Calculated elastic constant C13, density and Poisson's ratio of crystals of three elements

Given below are elastic constant C13, density and Poisson's ratio of 12 crystals of three elements, as calculated with MACE-MPA-0 using MACE.

```json
[
  {"crystal": "CrMo3N4 (P-3m1)", "C13 (GPa)": 277, "density (g/cm³)": 8.5, "Poisson's ratio": 0.298},
  {"crystal": "Ti2CuIr (P4/mmm)", "C13 (GPa)": 153, "density (g/cm³)": 9.9, "Poisson's ratio": 0.409},
  {"crystal": "NbVC2 (P4/mmm)", "C13 (GPa)": 135, "density (g/cm³)": 6.8, "Poisson's ratio": 0.259},
  {"crystal": "Ni2GeP (P-6m2)", "C13 (GPa)": 96, "density (g/cm³)": 6.8, "Poisson's ratio": 0.352},
  {"crystal": "Al2InN3 (P3m1)", "C13 (GPa)": 90, "density (g/cm³)": 4.8, "Poisson's ratio": 0.289},
  {"crystal": "YSc4N5 (I4/m)", "C13 (GPa)": 88, "density (g/cm³)": 4.6, "Poisson's ratio": 0.175},
  {"crystal": "AlGa8Ni6 (R-3)", "C13 (GPa)": 71, "density (g/cm³)": 7.3, "Poisson's ratio": 0.273},
  {"crystal": "Cd3SeS2 (P-3m1)", "C13 (GPa)": 48, "density (g/cm³)": 6.1, "Poisson's ratio": 0.310},
  {"crystal": "CaZrP2 (R-3m)", "C13 (GPa)": 46, "density (g/cm³)": 3.8, "Poisson's ratio": 0.209},
  {"crystal": "Ba4PbO5 (I4/m)", "C13 (GPa)": 43, "density (g/cm³)": 6.6, "Poisson's ratio": 0.288},
  {"crystal": "In7As6P (R3m)", "C13 (GPa)": 34, "density (g/cm³)": 5.2, "Poisson's ratio": 0.327},
  {"crystal": "Na5Sr2As3 (I4/mmm)", "C13 (GPa)": 17, "density (g/cm³)": 3.0, "Poisson's ratio": 0.266}
]
```

Of all entries, Ti2CuIr has the highest density (9.9 g/cm³) and Na5Sr2As3 the lowest (3.0 g/cm³). Where the density is higher, the elastic constant C13 is usually higher as well. The trend is not followed by Ba4PbO5 and YSc4N5. The density of Ba4PbO5 is higher (6.6 g/cm³, against 4.6 g/cm³ for YSc4N5), while the elastic constant C13 of Ba4PbO5, at 43 GPa, is lower than the 88 GPa of YSc4N5. Another exception is given by AlGa8Ni6 and Al2InN3. The density of AlGa8Ni6 is higher, at 7.3 g/cm³ against 4.8 g/cm³, but its elastic constant C13 of 71 GPa is lower than that of Al2InN3, which is 90 GPa.